Crystals that contain silicon: volume per atom, density, minimum direct gap and formation energy

Each row is one of 9 crystals that contain silicon. The columns hold volume per atom, density, minimum direct gap and formation energy. The values come from r2SCAN calculations run in VASP 6.6.1.

| crystal | structure | volume per atom (Å³) | density (g/cm³) | minimum direct gap (eV) | formation energy (eV/atom) |
|---|---|---|---|---|---|
| Ca2SiO4 | I4/mmm | 10.63 | 3.842 | 5.691 | -3.21 |
| Ti3SiGe4 | P3m1 | 24.37 | 3.936 | 0.327 | 0.37 |
| ZrSi3C4 | P3m1 | 11.75 | 3.947 | 1.450 | -0.22 |
| Si5PbC6 | P31m | 11.39 | 5.101 | 2.930 | -0.01 |
| CdSiO3 | Cm | 11.92 | 5.253 | 0.315 | -2.02 |
| Zn4SiGeO8 | P3m1 | 10.96 | 5.307 | 2.580 | -1.91 |
| SiGeSn2O8 | I-4 | 10.08 | 6.402 | 2.406 | -2.02 |
| Zr2HfSiO8 | Amm2 | 10.75 | 6.653 | 4.203 | -3.37 |
| HfSiO4 | P-42_1m | 9.99 | 7.495 | 3.715 | -3.24 |

The minimum direct gap ranges from 0.315 eV for CdSiO3 to 5.691 eV for Ca2SiO4. A larger volume per atom tends to go with a smaller minimum direct gap. Ca2SiO4 and HfSiO4 are one exception to this. The volume per atom of Ca2SiO4 is larger (10.63 Å³ against 9.99 Å³). Its minimum direct gap is larger (5.691 eV against 3.715 eV). The tendency also fails for Si5PbC6 and SiGeSn2O8. Si5PbC6 has the larger volume per atom of the two, with 11.39 Å³ compared to 10.08 Å³. Its minimum direct gap of 2.930 eV is nevertheless larger than the 2.406 eV of SiGeSn2O8. The mean minimum direct gap is 3.152 eV for the 6 crystals that contain oxygen. For the remaining crystals it is 1.569 eV.